### Computed net spin moments per atom for a set of crystals of four elements

For 16 crystals of four elements, the table reports net spin moments per atom as obtained from calculations with r2SCAN. These calculations were carried out in VASP 6.6.1. The geometries used here come from an earlier relaxation with PBE+U. The mean atomic mass is included for reference. It is obtained from the formula rather than computed.

| crystal | structure | net moment per atom (μB) | mean atomic mass (u) |
|---|---|---|---|
| Co3BSbO7 | Cm | 0.00 | 35 |
| Li2VAg2O4 | Amm2 | 0.00 | 38 |
| MgTi2Ni2O8 | Cmce | 0.15 | 28 |
| LiZn2Cr3O8 | R-3m | 0.50 | 30 |
| VRePb2O6 | C2/m | 0.30 | 75 |
| Li4Mn3Cu2F18 | C2 | 0.33 | 25 |
| CsMnAgO3 | Cmcm | 0.50 | 57 |
| K2Tl3FeO4 | Ibam | 0.00 | 81 |
| Cs2VCuF6 | R-3m | 0.00 | 49 |
| Rb2VB2O6 | R-3m | 0.09 | 31 |
| KVSiO4 | P6_3 | 0.29 | 26 |
| CdCoPO5 | C2 | 0.17 | 35 |
| Mn2Ni2W2O9 | P-3c1 | 0.80 | 49 |
| V2Ag2HgO7 | P-42_1m | 0.00 | 53 |
| MnCrNiO4 | Cmcm | 1.28 | 33 |
| KYV2O7 | P4/mmm | 0.00 | 31 |

A mean net spin moment per atom of 0.73 μB is found for the 4 crystals that contain manganese. The other crystals give a mean of 0.12 μB. Within this table, the net spin moment per atom and the mean atomic mass show no evident correlation.